We calculate the band gaps of 15 crystals that contain zinc. We use HSE06 and run the calculations in VASP. The table below shows the results. The crystal structures come from an earlier relaxation with r2SCAN. The formula fixes the mean atomic mass. The calculations do not produce it.

```json
[
  {"crystal": "Zn3CdTe4 (P-43m)", "band gap (eV)": 1.98, "mean atomic mass (u)": 102.4},
  {"crystal": "ZnCu2GeTe4 (Aem2)", "band gap (eV)": 0.00, "mean atomic mass (u)": 96.9},
  {"crystal": "ZnPbSeS (P4/mmm)", "band gap (eV)": 0.00, "mean atomic mass (u)": 95.9},
  {"crystal": "Zn2SnPbAs4 (Ama2)", "band gap (eV)": 0.00, "mean atomic mass (u)": 94.5},
  {"crystal": "ZnPbS2 (P4/mmm)", "band gap (eV)": 0.00, "mean atomic mass (u)": 84.2},
  {"crystal": "Cu2ZnSnSe4 (I-4)", "band gap (eV)": 0.80, "mean atomic mass (u)": 78.4},
  {"crystal": "Mg3Zn3Te5S (P3m1)", "band gap (eV)": 2.18, "mean atomic mass (u)": 78.3},
  {"crystal": "SrZn2As2 (P-3m1)", "band gap (eV)": 1.17, "mean atomic mass (u)": 73.6},
  {"crystal": "Zn3Cd2TeS4 (R3m)", "band gap (eV)": 0.47, "mean atomic mass (u)": 67.7},
  {"crystal": "Zn2CdSeS2 (I-4m2)", "band gap (eV)": 2.43, "mean atomic mass (u)": 64.4},
  {"crystal": "ZnSnP2 (I-42d)", "band gap (eV)": 1.69, "mean atomic mass (u)": 61.5},
  {"crystal": "MgZnSeS (Cc)", "band gap (eV)": 3.40, "mean atomic mass (u)": 50.2},
  {"crystal": "Zn2AlCuS4 (I-42m)", "band gap (eV)": 3.10, "mean atomic mass (u)": 43.7},
  {"crystal": "MgZn2O3 (Cmc2_1)", "band gap (eV)": 3.14, "mean atomic mass (u)": 33.8},
  {"crystal": "Mg3ZnO4 (Pm-3m)", "band gap (eV)": 4.18, "mean atomic mass (u)": 25.3}
]
```

- The mean band gap is 3.23 eV for the 4 crystals that contain magnesium and 1.06 eV for all others.
- As a rule, a larger band gap comes with a lower mean atomic mass. The rule is a tendency, not a law.
- An exception is Zn3CdTe4 against ZnPbS2: Zn3CdTe4 has the larger band gap of the two (1.98 eV against 0.00 eV), yet its mean atomic mass of 102.4 u is higher than that of ZnPbS2 (84.2 u).

Calculations like these leave open whether each crystal can actually be made. A few may exist only on paper.